### Crystals of space group P-6m2: density, Debye temperature and longitudinal speed of sound

Listed are 6 crystals of space group P-6m2 and their density, Debye temperature and longitudinal speed of sound. The calculations used LDA and were carried out in GPAW 26.7.0.

| crystal | density (g/cm³) | elastic Debye temperature (K) | longitudinal speed of sound (km/s) |
|---|---|---|---|
| BaAgAs | 6.8 | 246.28 | 3.9 |
| CaScGeH | 3.6 | 354.48 | 5.3 |
| BaNaAs | 4.5 | 192.46 | 3.4 |
| BaLiAs | 4.8 | 262.42 | 4.0 |
| SrLiAs | 4.1 | 319.26 | 4.6 |
| SrScGeH | 4.4 | 334.83 | 4.8 |

The density ranges from 3.6 g/cm³ for CaScGeH to 6.8 g/cm³ for BaAgAs. Where the longitudinal speed of sound is higher, the density is mostly lower. Compare BaAgAs with BaNaAs. With 3.9 km/s against 3.4 km/s, BaAgAs has the higher longitudinal speed of sound. Its density, however, is higher, at 6.8 g/cm³ against 4.5 g/cm³. The 3 crystals that contain barium have a mean density of 5.4 g/cm³. For the others, the mean is 4.0 g/cm³.